Below are density, mean nearest-neighbour distance and density of states near the Fermi level of 11 crystals of four elements. None of the values is measured. They were computed in GPAW 26.7.0 with PBEsol. The mean atomic mass column needs no calculation. The formula alone fixes it.

\begin{tabular}{lrrrrr}
\hline
crystal & structure & mean atomic mass (u) & density (g/cm³) & mean nearest-neighbour distance (Å) & DOS within 0.2 eV of the Fermi level (states/eV per atom) \\
\hline
Li2AlCuAs2 & R3m & 42 & 4.2 & 2.45 & 0.1 \\
ZrVWC2 & R3m & 70 & 9.7 & 2.12 & 0.3 \\
Al2Ni2Cu3Pt3 & Pm & 95 & 12.1 & 2.54 & 0.8 \\
Na2Mg3P2S & P4/mmm & 27 & 2.4 & 2.62 & 0.2 \\
NbWSi3C5 & P3m1 & 42 & 6.1 & 1.93 & 0.3 \\
InCu2AuSn2 & I4mm & 113 & 9.8 & 2.71 & 0.4 \\
Cu3Ag3SnBi & Pmm2 & 105 & 10.2 & 2.71 & 0.3 \\
TaAlW5Mo & R3m & 153 & 16.1 & 2.70 & 0.7 \\
InCu2Au2Sb & I4mm & 126 & 11.8 & 2.68 & 0.3 \\
TaNb2VC4 & I-4m2 & 58 & 9.2 & 2.17 & 0.4 \\
HfNbSiGe & P2\_1/m & 93 & 9.4 & 2.56 & 0.4 \\
\hline
\end{tabular}

Sorting by mean nearest-neighbour distance roughly sorts by mean atomic mass too. The crystals with a larger mean nearest-neighbour distance mostly show a higher mean atomic mass. The trend fails for Na2Mg3P2S and ZrVWC2. By mean nearest-neighbour distance, Na2Mg3P2S is ahead: 2.62 Å against 2.12 Å. By mean atomic mass, the result is lower for Na2Mg3P2S: 27 u against 70 u. One more case is Cu3Ag3SnBi against InCu2Au2Sb. For mean nearest-neighbour distance, Cu3Ag3SnBi has 2.71 Å and InCu2Au2Sb has 2.68 Å. For mean atomic mass, Cu3Ag3SnBi has 105 u and InCu2Au2Sb has 126 u. Cu3Ag3SnBi thus combines the larger mean nearest-neighbour distance with the lower mean atomic mass.